For 9 crystals of three elements I computed the degree of spin polarisation near the Fermi level and maximum atomic spin moment with PBEsol in CP2K 2026.2. The table gives the results. All structures come from an earlier relaxation with r2SCAN. Unlike the other columns, the mean atomic mass follows directly from the formula.

```
crystal,degree of spin polarisation (%),max. spin moment of an atom (μB),mean atomic mass (u)
SrVO3 (cubic perovskite),12.6,0.281,37.3
MnPtSb (P4_2/mmc),10.5,4.506,123.9
LiCu2F6 (P321),100.0,1.034,27.6
LiFeSb (P4/nmm),3.4,2.638,61.5
LiNiO2 (R-3m),100.0,0.801,24.4
LuMn2Si2 (I4/mmm),18.2,2.159,68.2
TiFeO3 (R-3),100.0,3.726,30.3
TaCrN2 (P4/mmm),21.2,2.970,65.2
NaNiO2 (C2/m),96.9,0.726,28.4
```

The degree of spin polarisation near the Fermi level and the mean atomic mass tend to run against each other: a higher degree of spin polarisation near the Fermi level mostly comes with a lower mean atomic mass. This does not hold for LuMn2Si2 and LiFeSb. With 18.2 % against 3.4 %, LuMn2Si2 has the higher degree of spin polarisation near the Fermi level, yet its mean atomic mass is higher: 68.2 u against 61.5 u.